This table gathers calculated bulk modulus and Young's modulus for 6 crystals with the rock-salt structure that contain germanium. The calculations were done in MACE with MACE-MPA-0.

| crystal | bulk modulus (GPa) | Young's modulus (GPa) |
|---|---|---|
| GeO | 181.28 | 105.13 |
| GeC | 168.68 | 246.62 |
| TiGe | 128.04 | 121.79 |
| GeS | 71.05 | 83.94 |
| GeSe | 62.30 | 84.67 |
| GeTe | 49.09 | 79.39 |

The bulk modulus spans from 49.09 GPa for GeTe to 181.28 GPa for GeO. The Young's modulus and the bulk modulus mostly rise together here. Not every pair fits. GeC has a Young's modulus of 246.62 GPa and GeO one of 105.13 GPa, so the Young's modulus of GeC is higher, but the bulk modulus of GeC is lower: 168.68 GPa, compared with 181.28 GPa for GeO.